### Crystals of space group P-43m that contain sulfur, with formation energy, density and lattice parameter a

We calculated the formation energy, density and lattice parameter a of 9 crystals of space group P-43m that contain sulfur with PBE, using Quantum ESPRESSO 7.5. The table collects the results. The mean atomic mass is not a calculated result. It follows from the formula.

\begin{tabular}{lrrrr}
\hline
crystal & formation energy (eV/atom) & density (g/cm³) & a (Å) & mean atomic mass (u) \\
\hline
Au4SO & -0.021 & 10.869 & 5.04 & 139 \\
BeBi3PS4 & -0.191 & 5.906 & 6.07 & 88 \\
Cd4Se3S & -0.621 & 5.167 & 6.14 & 90 \\
Cd4SeS3 & -0.633 & 4.799 & 6.00 & 78 \\
Zr3HfS8 & -1.358 & 4.742 & 6.28 & 59 \\
Y4Sb2S3 & -1.052 & 3.766 & 6.74 & 77 \\
Y4P2S3 & -1.371 & 3.204 & 6.43 & 57 \\
Sc3BePS4 & -1.408 & 2.842 & 5.62 & 34 \\
Li4SO & -1.340 & 1.212 & 4.70 & 13 \\
\hline
\end{tabular}

The lattice parameter a ranges from 4.70 Å for Li4SO up to 6.74 Å for Y4Sb2S3. No clear link between the lattice parameter a and the formation energy shows up in these rows.